Summary of density of states near the Fermi level, distance to the site's neighbours and change in volume per atom for point defects in crystals that contain niobium

All values in the table are calculated. They cover the density of states near the Fermi level, distance to the site's neighbours and change in volume per atom of 16 point defects in crystals that contain niobium and come from r2SCAN+SOC runs in the unnamed plane-wave code.

| crystal | crystal structure | defect | DOS within 0.4 eV of the Fermi level (states/eV per atom) | mean distance to neighbours (Å) | change in volume (%) |
|---|---|---|---|---|---|
| Nb2AlC | P6_3/mmc | 25% Cd | 0.40 | 3.10 | 2.501 |
| Nb3Au2 | I4/mmm | Cu-doped, cell of 25 atoms | 0.62 | 2.99 | −1.095 |
| Nb | bcc | 3.12% Ba | 1.31 | 2.98 | 1.957 |
| Nb2GaC | P6_3/mmc | Si-doped, cell of 32 atoms | 0.39 | 2.96 | −0.515 |
| Nb3Si | Pm-3n | Ge-doped, cell of 32 atoms | 1.01 | 2.88 | 0.390 |
| NbIr | P4/mmm | Ta-doped, cell of 32 atoms | 0.81 | 2.83 | 0.020 |
| NbAlRu2 | Heusler | Sn-doped, cell of 32 atoms | 0.33 | 2.72 | 1.099 |
| Nb5Si3 | P6_3/mcm | 10% Hf | 0.69 | 2.69 | 1.192 |
| Nb2Al3Cu | P6_3/mmc | 16.7% Pd | 0.33 | 2.51 | 0.602 |
| NbS | NiAs type | W-doped, cell of 48 atoms | 0.60 | 2.50 | −0.369 |
| NbB2 | P6/mmm | V-doped, cell of 54 atoms | 0.34 | 2.41 | −0.750 |
| Nb4N5 | I4/m | 5% P | 0.26 | 2.32 | 2.902 |
| TaNbN2 | P-6m2 | 6.25% F | 0.20 | 2.31 | 0.963 |
| TaNb2C3 | P2/m | Ti-doped, cell of 24 atoms | 0.34 | 2.22 | −0.632 |
| NbC | rock salt | W-doped, cell of 32 atoms | 0.36 | 2.21 | −0.597 |
| NbN | NiAs type | Al-doped, cell of 36 atoms | 0.24 | 2.16 | −0.770 |

Crystals with a larger distance to the site's neighbours tend to have a higher density of states near the Fermi level as well. One exception is Nb2AlC with 25% Cd, whose distance to the site's neighbours of 3.10 Å is larger than the 2.88 Å of Ge-doped Nb3Si, whilst its density of states near the Fermi level, 0.40 states/eV per atom, is lower than 1.01 states/eV per atom. Si-doped Nb2GaC and Nb5Si3 with 10% Hf go against the tendency too. Although the distance to the site's neighbours of Si-doped Nb2GaC (2.96 Å) is larger than that of Nb5Si3 with 10% Hf (2.69 Å), the density of states near the Fermi level of Si-doped Nb2GaC (0.39 states/eV per atom) is lower than that of Nb5Si3 with 10% Hf (0.69 states/eV per atom).